We computed the band gap, volume per atom, minimum optical phonon frequency and maximum zone-centre phonon frequency without LO shift of 10 crystals that contain antimony at the WC level in GPAW, and the table gathers the values.

```
crystal            band gap (eV)  volume per atom (Å³)  min. optical phonon at Γ (cm⁻¹)  max. phonon at Γ, no LO shift (cm⁻¹)
AlSb (wurtzite)              1.0                 29.06                             44.1                                 320.5
Al3Sb2As (I-4m2)             0.9                 26.95                             59.5                                 349.9
Al2SbAs (P-4m2)              0.6                 25.90                             73.5                                 356.1
GaAlSb2 (P-4m2)              0.4                 28.81                             55.5                                 324.4
AlInSbAs (Pmm2)              0.2                 28.32                             54.5                                 324.6
AlGaBiSb (P3m1)              0.0                 30.23                             31.0                                 310.7
LiAg2Sb (Heusler)            0.0                 18.41                             81.1                                 253.5
KCdSb (P4/nmm)               0.0                 31.16                             34.7                                 143.8
Ca2MgSbN (P4/mmm)            0.0                 20.32                             84.1                                 448.4
AlGaSbP (P3m1)               0.0                 24.61                             49.5                                 417.0
```

The mean band gap is 0.4 eV among the 7 entries that contain aluminium and 0.0 eV among those that do not. In this table, the volume per atom shows no clear dependence on the band gap.

It is worth keeping in mind that WC usually yields band gaps smaller than the measured ones.